# Computed outward shift of the neighbours, maximum shift of a host atom and density of states near the Fermi level across titanium vacancies

For each of 13 titanium vacancies, the outward shift of the neighbours, maximum shift of a host atom and density of states near the Fermi level were calculated with PBE, using VASP 6.6.1, and are entered in the table.

\begin{tabular}{lrrrrr}
\hline
crystal & crystal structure & defect & mean outward shift of neighbours (Å) & max. shift of a host atom (Å) & DOS within 0.4 eV of the Fermi level (states/eV per atom) \\
\hline
Ti2NbCN2 & P3m1 & Ti vacancy (next to 6 N), cell of 23 atoms & 0.08 & 0.085 & 0.3 \\
TiNbRu2 & P4/mmm & Ti vacancy, cell of 31 atoms & 0.02 & 0.089 & 0.6 \\
Hf3TiN4 & I4/mmm & Ti vacancy, cell of 31 atoms & 0.09 & 0.096 & 0.3 \\
Ti4C3N & R-3m & Ti vacancy (next to 3 C and 3 N), cell of 31 atoms & 0.07 & 0.100 & 0.2 \\
TiTaSi2 & Cmmm & Ti vacancy, cell of 31 atoms & -0.09 & 0.119 & 0.6 \\
Ti3TaSi2Ge2 & Pmmm & Ti vacancy (site 1 of 3), cell of 31 atoms & -0.03 & 0.127 & 0.6 \\
HfTi2NbN4 & Pmm2 & Ti vacancy (site 2 of 2), cell of 31 atoms & 0.05 & 0.127 & 0.3 \\
ZrTiN2 & Amm2 & Ti vacancy (site 1 of 3), cell of 23 atoms & 0.10 & 0.129 & 0.3 \\
TiAl5CoMo & P4/mmm & Ti vacancy, cell of 31 atoms & -0.03 & 0.131 & 0.7 \\
TiW & Cmmm & Ti vacancy, cell of 31 atoms & -0.13 & 0.208 & 1.2 \\
Ti2Zn & I4/mmm & Ti vacancy, cell of 26 atoms & -0.06 & 0.234 & 1.0 \\
TiNbCo4 & F-43m & Ti vacancy, cell of 23 atoms & -0.04 & 0.257 & 1.5 \\
Ti3Ir & Pm-3n & Ti vacancy, cell of 31 atoms & -0.03 & 0.413 & 1.3 \\
\hline
\end{tabular}

- The Ti vacancy in ZrTiN2 has the largest outward shift of the neighbours, at 0.10 Å. The Ti vacancy in TiW has the smallest, at -0.13 Å.
- The density of states near the Fermi level broadly runs against the outward shift of the neighbours: a larger outward shift of the neighbours usually comes with a lower density of states near the Fermi level.
- Against the trend, the Ti vacancy in Ti3Ir has a density of states near the Fermi level of 1.3 states/eV per atom, higher than the 0.6 states/eV per atom of the Ti vacancy in TiTaSi2, even though its outward shift of the neighbours of -0.03 Å is larger than the -0.09 Å of the Ti vacancy in TiTaSi2.
- Taking only the 5 crystals that contain nitrogen gives a mean outward shift of the neighbours of 0.08 Å. All other entries give -0.05 Å.